Below are formation energy, band gap and lattice parameter a of 6 crystals of space group I4_1/amd that contain phosphorus, all computed with PBEsol using VASP 6.6.1.

| crystal | formation energy (eV/atom) | band gap (eV) | a (Å) |
|---|---|---|---|
| YPO4 | −3.161 | 5.958 | 6.8830 |
| LaPO4 | −3.119 | 5.032 | 7.1997 |
| ScPO4 | −3.026 | 4.682 | 6.5850 |
| InPO4 | −2.075 | 3.103 | 6.7080 |
| Sn2P | −0.005 | 0.000 | 5.4901 |
| Fe2PSe5 | 0.061 | 0.000 | 6.6467 |

Where the band gap is larger, the lattice parameter a is usually larger too. An exception: YPO4 has the larger band gap (5.958 eV against 5.032 eV for LaPO4) but a smaller lattice parameter a (6.8830 Å against 7.1997 Å). The series ScPO4 6.5850 Å, YPO4 6.8830 Å, LaPO4 7.1997 Å shows a lattice parameter a that rises at every step down the group.